The table below lists the mean nearest-neighbour distance and ionisation energy of 10 films with (100) faces, all calculated with PBEsol in VASP 6.6.1.

```
crystal          crystal structure    film  mean nearest-neighbour distance (Å)  ionisation energy (eV)
MgHg2Te3(100)                I-4m2   6.9 Å                                2.767                   5.076
AlIn4Sb5(100)                 Imm2   9.1 Å                                2.756                   4.652
Ga3In2As4P(100)              I-4m2   6.1 Å                                2.488                   4.921
KLiZnS2(100)                 I-4m2   7.8 Å                                2.476                   5.423
BaSrZr2O6(100)               I-42m  11.6 Å                                2.138                   5.854
MgZn5O6(100)                    C2   9.7 Å                                1.924                   6.152
ZnO(100)                  P4_2/mnm  11.1 Å                                1.905                   5.722
GeSnO4(100)                  I-4m2   7.8 Å                                1.891                   6.792
MgGeN2(100)                 Pna2_1   5.5 Å                                1.825                   4.978
Li3Al2GaO6(100)               C2/m   4.3 Å                                1.789                   4.589
```

Sorting by ionisation energy leaves the mean nearest-neighbour distance scattered without a clear pattern. With ionisation energy values of 4.652 eV and 4.589 eV, AlIn4Sb5(100) and Li3Al2GaO6(100) are hard to tell apart, but their mean nearest-neighbour distance of 2.756 Å and 1.789 Å sets them clearly apart. Of all the crystals in the table, MgHg2Te3(100) has the largest mean nearest-neighbour distance at 2.767 Å, while Li3Al2GaO6(100) has the smallest mean nearest-neighbour distance at 1.789 Å.